Calculations with vdW-DF-C09 in SIESTA 5.4.2 provided the electron affinity, mean nearest-neighbour distance and band gap of 10 single layers, which are listed in the table below.

```
crystal   electron affinity (eV)  mean nearest-neighbour distance (Å)  band gap (eV)
MgI2                        2.24                                 2.76           3.71
SnO                         2.26                                 2.26           3.00
BN                          1.49                                 1.46           4.55
WMoSe4                      3.93                                 2.55           1.57
GeSe                        3.46                                 2.56           1.17
MoTe2                       3.88                                 2.74           1.12
PbBi2Te4                    4.31                                 3.13           1.13
ZnCl2                       3.04                                 2.47           4.87
GeBi2Te4                    4.17                                 3.04           1.07
SnBi2Te4                    4.29                                 3.11           0.87
```

For most pairs of crystals, the one with the larger mean nearest-neighbour distance also has the larger electron affinity. The comparison of MgI2 with WMoSe4 departs from the trend: the mean nearest-neighbour distance is 2.76 Å for MgI2 and 2.55 Å for WMoSe4, but the electron affinity is 2.24 eV and 3.93 eV, so MgI2 has the smaller value. With 3.13 Å, the mean nearest-neighbour distance of PbBi2Te4 is the largest in the table. That of BN, 1.46 Å, is the smallest.